### Results for crystals that contain gadolinium: net spin moment per atom and volume per atom

The table lists the net spin moment per atom and volume per atom of 9 crystals that contain gadolinium, calculated with PBE+U in VASP. The mean atomic mass column derives from the formula of each crystal, not from the calculations.

| crystal | structure | net moment per atom (μB) | mean atomic mass (u) | volume per atom (Å³) |
|---|---|---|---|---|
| Gd4ZnPt | F-43m | 5.0 | 148.24 | 26.97 |
| Gd3AlP3 | Cmce | 3.1 | 84.52 | 22.27 |
| Gd2Ga3Ir | P6_3/mmc | 2.4 | 119.31 | 19.38 |
| GdTiO3 | Pnma | 1.2 | 50.62 | 12.02 |
| GdTaO4 | P2/c | 1.2 | 67.03 | 13.00 |
| GdMoO4F | P2_1/c | 1.0 | 48.03 | 14.91 |
| K3GdV2O8 | P-3m1 | 0.5 | 36.03 | 17.55 |
| GdAl4Ga2Fe6 | Immm | 0.2 | 56.90 | 14.20 |
| GdAuSbAs | P4/nmm | 0.0 | 137.73 | 22.99 |

Crystals with a larger volume per atom mostly have a higher mean atomic mass as well. K3GdV2O8 departs from this tendency: its volume per atom is larger than that of GdTaO4 (17.55 Å³ against 13.00 Å³), yet its mean atomic mass is lower (36.03 u against 67.03 u). The 4 crystals that contain oxygen have a mean volume per atom of 14.37 Å³, the others a mean of 21.16 Å³. These results do not establish that every crystal listed can be synthesised. Some are known only as calculated structures.